Elastic constant C12, volume per atom and transverse speed of sound of crystals that contain zirconium

This table gives calculated values of elastic constant C12, volume per atom and transverse speed of sound for 12 crystals that contain zirconium. The calculations were done with PBEsol in the unnamed code.

| crystal | C12 (GPa) | volume per atom (Å³) | transverse speed of sound (km/s) |
|---|---|---|---|
| Sr2ZrPdO6 (Fm-3m) | 79 | 12.82 | 3.9 |
| ZrC (rock salt) | 107 | 12.72 | 5.0 |
| Zr3Al (Pm-3n) | 64 | 20.55 | 2.9 |
| ZrSn2N4 (R3m) | 133 | 13.34 | 3.5 |
| ZrCo6Si6 (P6/mmm) | 109 | 11.71 | 4.6 |
| Zr6AlSnC2 (Fm-3m) | 96 | 18.22 | 2.9 |
| Zr2TaC2N (P3m1) | 142 | 11.85 | 4.4 |
| ZrTaAlC (P-6m2) | 96 | 15.36 | 3.6 |
| Ce2ZrS6 (P-3m1) | 70 | 21.48 | 2.3 |
| Zr2AsN (P4/mmm) | 158 | 16.05 | 3.6 |
| La2ZrPbO6 (R-3) | 108 | 16.12 | 2.5 |
| ZrCoGe2 (P4/nmm) | 98 | 15.62 | 3.3 |

The volume per atom and the transverse speed of sound tend to move in opposite directions in this table, although not without exception. Compare Zr3Al with La2ZrPbO6. Although Zr3Al has the larger volume per atom of the two (20.55 Å³ and 16.12 Å³), its transverse speed of sound of 2.9 km/s is higher than the 2.5 km/s of La2ZrPbO6.

Although Zr2AsN and La2ZrPbO6 are almost level in volume per atom (16.05 Å³ against 16.12 Å³), the transverse speed of sound of Zr2AsN is 3.6 km/s and that of La2ZrPbO6 is 2.5 km/s. The transverse speed of sound ranges from 2.3 km/s for Ce2ZrS6 up to 5.0 km/s for ZrC.